## Mean nearest-neighbour distance, density and band gap of crystals of space group Cm that contain phosphorus

The table lists the mean nearest-neighbour distance, density and band gap of 10 crystals of space group Cm that contain phosphorus, calculated with PBEsol in VASP.

```
crystal,mean nearest-neighbour distance (Å),density (g/cm³),band gap (eV)
AlGa2P2N,2.077,4.0,0.31
In6Sb2As3P,2.735,6.7,0.00
Al6Sb2As3P,2.458,3.7,1.01
Al5In3Sb2As2P4,2.457,4.2,0.54
GaB3P4,2.001,3.5,0.27
ReMoAs2P2,2.355,8.9,0.00
Ga6Sb2As3P,2.563,6.3,0.00
Al4Ga2AsP5,2.368,3.2,1.34
Ga5InAs3P3,2.401,4.9,0.64
Al4Ga4PN7,1.927,4.5,0.00
```

A mean band gap of 0.64 eV is found for the 5 crystals that contain aluminium, and one of 0.18 eV for the others. A higher density mostly goes with a smaller band gap in this table. The tendency does not hold for Ga5InAs3P3 and GaB3P4: Ga5InAs3P3 has the higher density, 4.9 g/cm³ against 3.5 g/cm³, but a larger band gap, 0.64 eV against 0.27 eV.